For 9 crystals that contain sulfur, I computed the formation energy and mean nearest-neighbour distance with SIESTA 5.4.2 at the LDA level, and the results are collected in the following table.

| crystal | structure | formation energy (eV/atom) | mean nearest-neighbour distance (Å) |
|---|---|---|---|
| SrMgS2 | P4/mmm | -1.897 | 2.8086 |
| HgPbS2 | R-3m | -0.453 | 2.7755 |
| GeSnSeS | Pm | -0.438 | 2.6034 |
| GaIn3Se2S2 | P3m1 | -0.571 | 2.5380 |
| ZrSnS4 | P-4m2 | -1.023 | 2.5165 |
| Mg5SeS4 | I-4m2 | -1.480 | 2.4568 |
| Zn4Te2SeS | P3m1 | -0.395 | 2.4568 |
| Zr3S | P6_322 | -0.925 | 2.4386 |
| ReWSeS3 | P3m1 | -0.729 | 2.4100 |

I find no clear connection between the mean nearest-neighbour distance and the formation energy of these crystals. Among these crystals, the formation energy reaches its maximum of -0.395 eV/atom for Zn4Te2SeS and its minimum of -1.897 eV/atom for SrMgS2.